Here are the calculated surface energy and band gap for 9 films with (11-20) faces, obtained with PBEsol in GPAW 26.7.0.

```
crystal,crystal structure,film,surface energy (J/m²),band gap (eV)
NaBiTe2(11-20),R3m,10.5 Å,0.04,0.97
Cd2TeS(11-20),R3m,4.4 Å,0.24,2.06
MgZnPI(11-20),P3m1,8.5 Å,0.30,1.58
Cs4CuRhC4(11-20),P-3m1,8.4 Å,0.30,0.62
NaS(11-20),P6_3/mmc,4.5 Å,0.37,1.74
Pb2TeS(11-20),R-3m,6.5 Å,0.55,0.00
CeTiS2(11-20),R-3m,3.7 Å,1.11,0.00
Zr(11-20),hcp,4.8 Å,1.82,0.00
HfTi2(11-20),P-6m2,4.7 Å,1.93,0.00
```

On the whole, the surface energy is lower where the band gap is larger. An exception is NaS(11-20): its band gap is larger than that of NaBiTe2(11-20) (1.74 eV against 0.97 eV), yet its surface energy is higher (0.37 J/m² against 0.04 J/m²). HfTi2(11-20) has the highest surface energy in the table (1.93 J/m²). The lowest surface energy belongs to NaBiTe2(11-20) (0.04 J/m²). Averaged over the 3 crystals that contain tellurium, the surface energy is 0.28 J/m², against 0.97 J/m² for the rest.